**Point defects in crystals that contain sodium: maximum gap near the Fermi level and maximum shift of a host atom**

Calculations with PBE in the unnamed plane-wave code give the maximum gap near the Fermi level and maximum shift of a host atom of 11 point defects in crystals that contain sodium, collected in the table below.

```
crystal    crystal structure                                      defect  max. gap near the Fermi level (eV)  max. shift of a host atom (Å)
NaLiI6O16                P-4   O vacancy (site 4 of 4), cell of 23 atoms                                 1.2                           0.79
NaSb3F10                P6_3   F vacancy (site 2 of 4), cell of 27 atoms                                 2.5                           0.23
NaLaSeO                  R3m                Se vacancy, cell of 27 atoms                                 1.3                           0.49
RbNaH2O2                  Pm   H vacancy (site 2 of 2), cell of 47 atoms                                 1.8                           1.25
NaTi2BiO6                 R3  Ti vacancy (6-fold site), cell of 29 atoms                                 1.2                           0.62
NaAlO2                  R-3m            H interstitial, cell of 53 atoms                                 1.6                           0.12
Na2PtC2                P-3m1           Na interstitial, cell of 31 atoms                                 0.2                           0.46
Na6MgO4               P6_3mc           Na interstitial, cell of 45 atoms                                 1.9                           0.52
NaLiCr2O4                P-1            H interstitial, cell of 33 atoms                                 1.1                           0.46
Na6CuAuO4               Cmmm  Na vacancy (site 3 of 4), cell of 47 atoms                                 1.6                           0.41
Na2FeO4                 Cmcm  Na vacancy (6-fold site), cell of 27 atoms                                 0.5                           0.56
```

The F vacancy in NaSb3F10 tops the list for maximum gap near the Fermi level with 2.5 eV, while the Na interstitial in Na2PtC2 comes last with 0.2 eV. No clear pattern links maximum gap near the Fermi level and maximum shift of a host atom among these crystals.